# Volume per atom and formation energy in crystals of space group P4/mbm

Calculations with MACE-MPA-0 in MACE 0.3.16 give the volume per atom and formation energy shown here. The set holds 8 crystals of space group P4/mbm. The calculations do not give the mean atomic mass. It follows directly from the formula.

| crystal | mean atomic mass (u) | volume per atom (Å³) | formation energy (eV/atom) |
|---|---|---|---|
| Zr2InCo2 | 83.03 | 17.019 | −0.36 |
| Sr2NbRuO6 | 46.52 | 13.158 | −2.50 |
| Sr2GaSbO6 | 46.27 | 12.745 | −2.36 |
| SrNbO3 | 45.70 | 13.460 | −2.92 |
| La2AlGaO6 | 47.05 | 11.619 | −3.14 |
| Hf3Ge2 | 136.15 | 18.678 | −0.71 |
| Li3Si2 | 15.40 | 15.365 | −0.14 |
| CsGeI3 | 117.25 | 43.740 | −0.99 |

Compare the two ends. CsGeI3 shows the largest volume per atom, 43.740 Å³. La2AlGaO6 shows the smallest volume per atom, 11.619 Å³. As a rule, a larger volume per atom goes with a higher formation energy. Some crystals may not follow it.

Not every crystal fits. CsGeI3 has a larger volume per atom than Li3Si2 (43.740 Å³ against 15.365 Å³), but a lower formation energy (−0.99 eV/atom against −0.14 eV/atom). The 4 crystals that contain oxygen have a mean volume per atom of 12.745 Å³. The others average 23.701 Å³.